# Computed band gap and mean nearest-neighbour distance across sheets that contain antimony

The table lists band gap and mean nearest-neighbour distance for 10 sheets that contain antimony, all calculated with PBEsol in the unnamed plane-wave code.

| crystal | band gap (eV) | mean nearest-neighbour distance (Å) |
|---|---|---|
| Ga5SbSe9 | 1.077 | 2.477 |
| Ga2SbAsTe3Se3 | 0.154 | 2.543 |
| Sc2SbAsTe3Se3 | 0.923 | 2.707 |
| In3SbTe6 | 0.146 | 2.865 |
| Bi4Sb2Te7S2 | 0.665 | 2.905 |
| Bi2Sb4Te6Se3 | 0.545 | 2.921 |
| InBiSb2Te6 | 0.361 | 2.980 |
| Sb2Te3 | 0.683 | 3.010 |
| Pb3BiSb5Te12 | 0.769 | 3.064 |
| Pb3Bi2Sb4Te12 | 0.817 | 3.068 |

The mean nearest-neighbour distance does not follow the band gap in any obvious way across these crystals.